### Computed net spin moment per atom, Fermi velocity and degree of spin polarisation near the Fermi level for a set of crystals that contain cobalt

Listed below are net spin moment per atom, Fermi velocity and degree of spin polarisation near the Fermi level for 20 crystals that contain cobalt. None of the values is measured, since all come from AM05 calculations in VASP 6.6.1.

```
crystal             net moment per atom (μB)  mean Fermi velocity (×10⁵ m/s)  degree of spin polarisation (%)
MnCo2Ge (Heusler)                       1.25                             5.1                               93
CoCu3 (R-3m)                            0.36                             4.2                               52
CoIr (R-3m)                             0.72                             4.0                                5
CoPd (R-3m)                             1.06                             3.5                               74
MnCoAgGe (F-43m)                        1.01                             3.5                               28
Co2SiGe (P4/mmm)                        0.21                             3.4                                6
Co3Pt (Cu3Au type)                      1.39                             3.3                               64
Fe2CoSn (F-43m)                         1.31                             3.3                               19
Fe2CoPb (F-43m)                         1.41                             3.0                               38
FeCoNi2 (R-3m)                          1.34                             3.0                               64
MnCoPd2 (Pmmm)                          1.55                             3.0                               58
CoGe (CsCl type)                        0.31                             2.9                               49
CoCu2Ag (Pmm2)                          0.37                             2.9                               62
GaFe2Co (F-43m)                         1.24                             2.5                               40
CoPd (CsCl type)                        1.11                             2.4                               88
CoNiS2 (R-3m)                           0.16                             2.1                               39
CoNi2Pd (F-43m)                         0.85                             2.0                               76
MnGaCo2 (Heusler)                       1.02                             1.9                               74
CoNi2Cu (F-43m)                         0.64                             1.8                               69
MnCoNi2 (F-43m)                         1.45                             1.4                               43
```

The degree of spin polarisation near the Fermi level varies without a clear dependence on the Fermi velocity. Averaged over the 4 crystals that contain palladium, the degree of spin polarisation near the Fermi level is 74 %. For the rest of the table the mean is 47 %. Across the table, the degree of spin polarisation near the Fermi level is highest for MnCo2Ge and lowest for CoIr. The two values are 93 % and 5 %.